Using CP2K with LDA, we computed the formation energy, mean nearest-neighbour distance and density of 12 crystals of space group C2/m. The table gives the values.

| crystal | formation energy (eV/atom) | mean nearest-neighbour distance (Å) | density (g/cm³) |
|---|---|---|---|
| Cd3Te2Se | -0.31 | 2.867 | 7.4 |
| Ga3In5 | 0.07 | 3.085 | 7.3 |
| ZnCd2O3 | -1.01 | 2.080 | 7.3 |
| Bi2Sb2Te3Se3 | -0.20 | 2.886 | 7.2 |
| Cd6Te2Se3S | -0.39 | 2.764 | 7.2 |
| CsYNi4As4 | -0.51 | 2.437 | 6.6 |
| Sn6Te3Se2S | -0.32 | 2.957 | 6.5 |
| ZnSn2O3 | -1.36 | 2.086 | 6.2 |
| SiGeSn | 0.07 | 2.438 | 5.0 |
| AlGaO3 | -2.71 | 1.792 | 4.9 |
| AlGa2Cu3S6 | -0.59 | 2.185 | 4.1 |
| Y2C3N6 | -1.07 | 1.418 | 3.7 |

In most cases, the crystals with the larger mean nearest-neighbour distance also showed the higher formation energy. An exception to this was found in Sn6Te3Se2S compared with SiGeSn: 2.957 Å against 2.438 Å for the mean nearest-neighbour distance, which is larger for Sn6Te3Se2S, but -0.32 eV/atom against 0.07 eV/atom for the formation energy, which is lower for Sn6Te3Se2S. Taking only the 3 crystals that contain oxygen gave a mean formation energy of -1.69 eV/atom. The other crystals averaged -0.36 eV/atom.